### Elastic constant C11, band gap and shear modulus of crystals of space group R-3m that contain nitrogen

This table lists the elastic constant C11, band gap and shear modulus of 7 crystals of space group R-3m that contain nitrogen, which I calculated with LDA in CP2K 2026.2.

| crystal | C11 (GPa) | band gap (eV) | shear modulus (GPa) |
|---|---|---|---|
| YAlN2 | 358.1 | 0.48 | 103.8 |
| ZnGeN2 | 466.8 | 0.79 | 106.3 |
| ScInN2 | 409.2 | 1.82 | 116.1 |
| ZnSiN2 | 569.9 | 2.27 | 130.5 |
| InAlN2 | 422.4 | 1.84 | 139.7 |
| ScAlN2 | 496.2 | 0.59 | 168.0 |
| GaAlN2 | 567.8 | 2.21 | 189.6 |

The band gap is largest for ZnSiN2, at 2.27 eV, and smallest for YAlN2, at 0.48 eV. I see a tendency for crystals with a higher elastic constant C11 to have a larger band gap too, with some exceptions. Compare ScAlN2 with ScInN2. With 496.2 GPa against 409.2 GPa, ScAlN2 has a higher elastic constant C11, yet its band gap of 0.59 eV is smaller than the 1.82 eV of ScInN2.